### Computed outward shift of the neighbours, maximum shift of a host atom and defect formation energy for point defects in crystals that contain boron

Below are 6 point defects in crystals that contain boron, each with its outward shift of the neighbours, maximum shift of a host atom and defect formation energy as calculated with PET-OMat-S in UPET 0.3.1.

```
crystal,crystal structure,defect,mean outward shift of neighbours (Å),max. shift of a host atom (Å),defect formation energy (eV)
B2SeC,R3m,"B-on-C antisite, cell of 28 atoms",0.025,0.1,1.51
MnCoB2,I-4m2,"Mn vacancy, cell of 31 atoms",-0.012,0.1,2.33
BP,wurtzite,"P-on-B antisite, cell of 36 atoms",0.197,0.2,3.32
Al5BP2N4,P3m1,"Al-on-P antisite (3-fold site), cell of 36 atoms",0.122,0.2,2.96
B4SbP3,P-43m,"P-on-B antisite, cell of 32 atoms",0.229,0.2,2.17
MgTiB2O6,R-3,"B vacancy, cell of 39 atoms",0.319,0.3,9.85
```

The largest outward shift of the neighbours belongs to the B vacancy in MgTiB2O6 (0.319 Å), the smallest to the Mn vacancy in MnCoB2 (-0.012 Å). The table shows a tendency for the maximum shift of a host atom to increase along with the outward shift of the neighbours. All defects carry no charge. Their energies assume that atoms are exchanged with the pure elements.